This table gives calculated values of formation energies for 13 crystals that contain tin. The calculations were done with rev-vdW-DF2 in Quantum ESPRESSO. The mean atomic mass is fixed by the formula alone, so it does not depend on the calculations.

| crystal | structure | formation energy (eV/atom) | mean atomic mass (u) |
|---|---|---|---|
| MgCuSn2H6 | Amm2 | 0.25 | 33.1 |
| Sn2NF | Pmn2_1 | −0.76 | 67.6 |
| Ge7SnSe5S3 | Pm | −0.33 | 69.9 |
| Ge3SnSe4 | Pm | −0.30 | 81.6 |
| Ge2SnSb2Se6 | R3m | −0.26 | 89.2 |
| PtSnSe3S | Pm | −0.41 | 97.1 |
| Cd3SnTeSe3 | Pmmm | −0.40 | 102.6 |
| SnPbAsP | R3m | 0.11 | 108.0 |
| Sn4Te6SeS | Pm | −0.11 | 112.6 |
| ReSnTe2Se2 | Pm | −0.06 | 119.7 |
| HfSnTe4 | P3m1 | −0.45 | 134.6 |
| SnPb3TeSe3 | Pm | −0.48 | 138.1 |
| Sn2Bi2Te5 | R3m | −0.24 | 143.7 |

For these crystals, the mean atomic mass and the formation energy do not appear to be related in any clear way. The formation energy ranges from −0.76 eV/atom for Sn2NF up to 0.25 eV/atom for MgCuSn2H6.

Whether every one of these crystals can be made is not something these calculations reveal, and some exist only on paper.